For 9 crystals of three elements, the band gaps were calculated with LDA using FLEUR MaX-R8.1, and the results are collected in the following table. All structures entering these calculations had previously been relaxed with PBE. Unlike the other columns, the mean atomic mass does not come from the calculations. It is fixed by the formula of each crystal. As a rule, LDA underestimates band gaps relative to measurement.

| crystal | structure | mean atomic mass (u) | band gap (eV) |
|---|---|---|---|
| Ru3WO8 | Cmmm | 51.25 | 0.0 |
| YGa5Co | P4/mmm | 70.92 | 0.0 |
| InCuAg | R3m | 95.41 | 0.0 |
| TaAl4W | Imma | 78.79 | 0.0 |
| Ge2TeSe | R-3m | 87.96 | 0.3 |
| ZnCdTe2 | P-4m2 | 108.25 | 0.5 |
| SrTiO3 | I4/mcm | 36.70 | 1.8 |
| Rb2IBr | P4/mmm | 94.44 | 2.9 |
| SrClF | P4/nmm | 47.36 | 5.6 |

InCuAg and Rb2IBr have almost the same mean atomic mass, 95.41 u and 94.44 u, yet their values of the band gap differ clearly, at 0.0 eV and 2.9 eV. No clear relation between the mean atomic mass and the band gap is apparent in this table.